**Crystals that contain indium: band gaps**

This table holds calculated values for 11 crystals that contain indium. It gives their band gaps. PBE+D3 in Quantum ESPRESSO was used. Before these calculations, the structures were relaxed with PBE. Mean atomic mass is fixed by the formula. It is not an output of the calculations.

```
crystal	mean atomic mass (u)	band gap (eV)
In2CdSe4 (I-4)	93.99	0.94
In2SbP (P3m1)	95.59	0.00
Al4In4SbAs7 (Pm)	75.84	0.27
GaInCu2O4 (P-3m1)	46.95	0.32
AlInAg2 (Pmm2)	89.39	0.00
Zn2GaIn3O8 (R-3m)	48.07	1.30
MgIn2SbP (P6_3mc)	81.34	0.00
Al2In2Sb2AsP (Pm)	79.13	0.00
Al4GaInN6 (Pm)	31.38	2.03
Zn2Al2GaInO8 (C2/m)	35.52	2.36
Ga2InBiO6 (R3)	55.92	1.90
```

Mean band gap of the 5 crystals that contain gallium: 1.58 eV. Mean band gap of the others: 0.20 eV. Crystals with a higher mean atomic mass mostly have a smaller band gap. Compare In2CdSe4 and Al2In2Sb2AsP. In2CdSe4 has a higher mean atomic mass, 93.99 u against 79.13 u. Yet its band gap is larger, 0.94 eV against 0.00 eV.

Measured band gaps are usually larger than those from PBE+D3.